For each of 9 films with (110) faces, the ionisation energy, band gap and electron affinity were calculated with PBE+D3 using CP2K and are given in the table below. Structures: relaxed in advance with PBEsol, not with the method used for these values.

| crystal | crystal structure | film | ionisation energy (eV) | band gap (eV) | electron affinity (eV) |
|---|---|---|---|---|---|
| SnSiO4(110) | C222_1 | 5.1 Å | 8.5 | 2.640 | 5.840 |
| Cd2As2O7(110) | C2/m | 16.4 Å | 7.3 | 1.861 | 5.402 |
| InAs(110) | zinc blende | 15.1 Å | 4.8 | 0.489 | 4.311 |
| Al2GaN3(110) | – | 9 Å, Ga at the surface | 4.6 | 0.405 | 4.164 |
| InCuSe2(110) | I-42d | 4.1 Å | 5.2 | 1.308 | 3.924 |
| GaP(110) | zinc blende | 3.8 Å | 5.7 | 1.862 | 3.828 |
| AlN(110) | – | 9 Å, Al at the surface | 4.6 | 1.101 | 3.533 |
| Na2BrCl(110) | P4/mmm | 14.4 Å | 6.7 | 4.648 | 2.046 |
| Cs2RbI3(110) | I4/mmm | 7.5 Å | 5.2 | 3.845 | 1.401 |

The band gap is largest for Na2BrCl(110), at 4.648 eV, and smallest for Al2GaN3(110), at 0.405 eV. Crystals with a higher ionisation energy mostly have a larger band gap as well. The tendency does not hold for Cd2As2O7(110) and Cs2RbI3(110). Although Cd2As2O7(110) has the higher ionisation energy, 7.3 eV against 5.2 eV, its band gap of 1.861 eV is smaller than the 3.845 eV of Cs2RbI3(110).